Here are 13 crystals of two elements with their c-axis Drude plasma energy, basal-plane phonon-limited resistivity at 300 K, c-axis product of resistivity and mean free path and density. The values come from PBEsol calculations run in the unnamed plane-wave code.

```
crystal,c-axis Drude plasma energy (eV),basal-plane phonon-limited resistivity at 300 K (μΩ cm),c-axis product of resistivity and mean free path (×10⁻¹⁶ Ω m²),density (g/cm³)
Pd5Mo (P-62m),3.1,45,12.8,11.96
Ti2C (R-3m),2.9,20,20.1,4.64
SrGa4 (I4/mmm),3.0,14,45.3,5.93
AgPt5 (P4/mmm),4.6,12,11.2,19.65
WC (WC type),3.2,11,27.9,15.81
InAu3 (I4/mmm),6.9,9,12.7,16.37
Ta2Mo (I4/mmm),5.8,9,9.5,15.13
IrW (P4/mmm),6.8,7,9.7,21.21
NbW (P4/mmm),6.2,6,10.1,13.95
W3Mo2 (I4/mmm),7.7,6,7.5,15.88
W4Mo (R-3m),7.8,5,7.7,17.68
NiSn (NiAs type),5.3,5,14.1,8.79
AlCu3 (I4/mmm),8.0,4,7.6,7.56
```

As a rule, a higher c-axis Drude plasma energy goes along with a smaller c-axis product of resistivity and mean free path in this table, though it doesn't hold for every pair. A case that breaks the pattern is InAu3. Its c-axis Drude plasma energy is higher than that of Ta2Mo (6.9 eV vs. 5.8 eV), and still its c-axis product of resistivity and mean free path is larger, 12.7 ×10⁻¹⁶ Ω m² against 9.5 ×10⁻¹⁶ Ω m² for Ta2Mo.